Table of minimum direct gap and electron affinity for films with (001) faces

The table covers 6 films with (001) faces. Their minimum direct gap and electron affinity were obtained from calculations with revPBE in GPAW 26.7.0. Geometries were taken from a prior relaxation with PBE.

```
crystal      crystal structure                     film  minimum direct gap (eV)  electron affinity (eV)
BaF2(001)                 Pnma                   16.0 Å                    5.732                   0.925
MgSiO3(001)               C2/c                    9.9 Å                    3.119                   2.998
HfTiO4(001)               P2/c                    5.1 Å                    2.756                   3.166
BaSrS2(001)                  –  12 Å, Ba at the surface                    2.291                   1.375
SrMgS2(001)                  –  12 Å, Mg at the surface                    2.006                   4.028
CoSbS(001)               P2_13                   11.7 Å                    0.233                   4.211
```

Of all entries, the minimum direct gap is largest for BaF2(001), at 5.732 eV, and smallest for CoSbS(001), at 0.233 eV. Minimum direct gap and electron affinity mostly move in opposite directions in this set. The trend does not hold for MgSiO3(001) compared with BaSrS2(001). With a minimum direct gap of 3.119 eV against 2.291 eV, MgSiO3(001) still has the larger electron affinity, 2.998 eV against 1.375 eV.